Computed band gaps of selected crystals of four elements

We calculated the band gaps of 9 crystals of four elements with r2SCAN, using VASP 6.6.1. The results are collected in the table. The crystal structures had been relaxed with PBEsol before these calculations. One column, the mean atomic mass, comes from the formula rather than from the calculations.

```json
[
  {"crystal": "MnNi5CuPt", "structure": "Pmmm", "band gap (eV)": 0.0, "mean atomic mass (u)": 75.9},
  {"crystal": "SrCaTi2O6", "structure": "Pmm2", "band gap (eV)": 2.4, "mean atomic mass (u)": 31.9},
  {"crystal": "MgCd2HgTe4", "structure": "I-4", "band gap (eV)": 1.2, "mean atomic mass (u)": 120.0},
  {"crystal": "Na2Ag2TeSe", "structure": "P4mm", "band gap (eV)": 0.7, "mean atomic mass (u)": 78.0},
  {"crystal": "CaZnC2O6", "structure": "R-3", "band gap (eV)": 4.7, "mean atomic mass (u)": 22.5},
  {"crystal": "La3Fe4Ru4B6", "structure": "Fmm2", "band gap (eV)": 0.0, "mean atomic mass (u)": 65.2},
  {"crystal": "Zr2HfGeO8", "structure": "Pmmm", "band gap (eV)": 2.0, "mean atomic mass (u)": 46.8},
  {"crystal": "TiWH2O6", "structure": "R3", "band gap (eV)": 2.2, "mean atomic mass (u)": 33.0},
  {"crystal": "InCuSeS", "structure": "Cc", "band gap (eV)": 0.3, "mean atomic mass (u)": 72.3}
]
```

Crystals with a higher mean atomic mass mostly have a smaller band gap. One exception is MgCd2HgTe4. Its mean atomic mass is higher than that of La3Fe4Ru4B6 (120.0 u against 65.2 u), and still its band gap, at 1.2 eV, is larger than that of La3Fe4Ru4B6, at 0.0 eV. The mean band gap is 2.8 eV for the 4 crystals that contain oxygen and 0.4 eV for all others.